Calculated density of states near the Fermi level, maximum atomic spin moment and Fermi velocity of crystals of two elements

This table holds calculated density of states near the Fermi level, maximum atomic spin moment and Fermi velocity for 8 crystals of two elements. The calculations used PBE+SOC as implemented in Elk. Geometries come from an earlier relaxation with PBEsol. The mean atomic mass requires no calculation beyond the formula.

```
crystal           DOS within 0.2 eV of the Fermi level (states/eV per atom)  max. spin moment of an atom (μB)  mean atomic mass (u)  mean Fermi velocity (×10⁵ m/s)
CuRh (WC type)                                                         1.45                              0.00                 83.23                            2.58
TiSi2 (fluorite)                                                       1.12                              0.00                 34.68                            3.45
CoCu (WC type)                                                         1.01                              1.61                 61.24                            2.90
MnAl (CsCl type)                                                       1.00                              1.81                 40.96                            2.59
MnNi (CsCl type)                                                       0.74                              3.39                 56.82                            2.94
MnS (rock salt)                                                        0.61                              3.90                 43.50                            5.71
MnAu (CsCl type)                                                       0.61                              3.76                125.95                            5.28
MnZn (CsCl type)                                                       0.49                              2.76                 60.16                            3.10
```

A larger maximum atomic spin moment mostly goes with a lower density of states near the Fermi level in this table. Compare MnS and MnZn: maximum atomic spin moment 3.90 μB against 2.76 μB, density of states near the Fermi level 0.61 states/eV per atom against 0.49 states/eV per atom. Despite the larger maximum atomic spin moment, MnS has the higher density of states near the Fermi level. For CuRh the density of states near the Fermi level is 1.45 states/eV per atom, the highest density of states near the Fermi level listed. For MnZn it is 0.49 states/eV per atom, the lowest density of states near the Fermi level listed. Mean density of states near the Fermi level: 0.69 states/eV per atom for the 5 crystals that contain manganese, 1.19 states/eV per atom for the rest.